Crystals of space group R3m: calculated effective electron mass, effective hole mass and band gap

Each row of the table below is one of 8 crystals of space group R3m. The columns give the effective electron mass, effective hole mass and band gap, which we calculated with GLLB-SC in GPAW. All structures had been relaxed with r2SCAN before we ran the calculations described here.

| crystal | electron mass (mₑ) | hole mass (mₑ) | band gap (eV) |
|---|---|---|---|
| CdHgS2 | 0.08 | 0.21 | 0.91 |
| Ga2AsP | 0.11 | 0.18 | 1.78 |
| ZnHgS2 | 0.11 | 0.29 | 1.23 |
| BeHgS2 | 0.19 | 0.46 | 1.85 |
| SrSbH | 0.38 | 0.28 | 1.15 |
| Sn4Se3S5 | 0.39 | 0.76 | 1.48 |
| NaCNO | 0.67 | 2.27 | 8.24 |
| KBrO3 | 0.74 | 1.21 | 5.77 |

The effective hole mass and the band gap tended to move together. Crystals whose effective hole mass was larger mostly had a band gap that was larger. Not all crystals followed this. Compared with Ga2AsP, ZnHgS2 had a larger effective hole mass, 0.29 mₑ against 0.18 mₑ, and still a smaller band gap, 1.23 eV against 1.78 eV. The band gap was largest for NaCNO at 8.24 eV and smallest for CdHgS2 at 0.91 eV.